Calculations with PBE in the unnamed code supply the volume per atom, density and formation energy of the 11 crystals that contain molybdenum shown below. The mean atomic mass given in the table is determined by the composition alone and does not derive from the calculations.

```
crystal     structure  volume per atom (Å³)  density (g/cm³)  mean atomic mass (u)  formation energy (eV/atom)
WMoN2              Cm                  10.1            12.61                    77                      -0.289
WMoN2            Pmm2                  10.3            12.44                    77                      -0.201
Cr2MoSi6         C222                  12.5             5.44                    41                      -0.373
FeNi2Mo2         C2/m                  12.8             9.46                    73                      -0.007
Co2Mo3Si3        Cmcm                  13.1             7.75                    61                      -0.384
Cr3MoO12           P4                  14.5             3.18                    28                      -1.590
MoTeO6           Cmmm                  15.0             4.41                    40                      -1.288
SrMoO4         I4_1/a                  15.2             4.52                    41                      -2.580
CuAg2Mo2         I4mm                  15.6            10.04                    94                       0.400
NbMoO5           I4mm                  18.5             3.45                    38                      -2.166
ZrTi6MoS16       Immm                  20.1             3.40                    41                      -1.113
```

Crystals with a higher density tend, on the whole, to have a smaller volume per atom. Compare CuAg2Mo2 and Cr2MoSi6: the density is higher for CuAg2Mo2 (10.04 g/cm³ against 5.44 g/cm³), whereas the volume per atom of CuAg2Mo2 is larger (15.6 Å³ against 12.5 Å³). This does not follow the tendency.

Despite occupying more volume per atom, CuAg2Mo2 has the higher density. Its atoms have a mean mass of 94 u, against 41 u for Cr2MoSi6, and this accounts for the difference. Of the crystals in the table, ZrTi6MoS16 has the largest volume per atom, at 20.1 Å³, and WMoN2 (Cm) the smallest, at 10.1 Å³.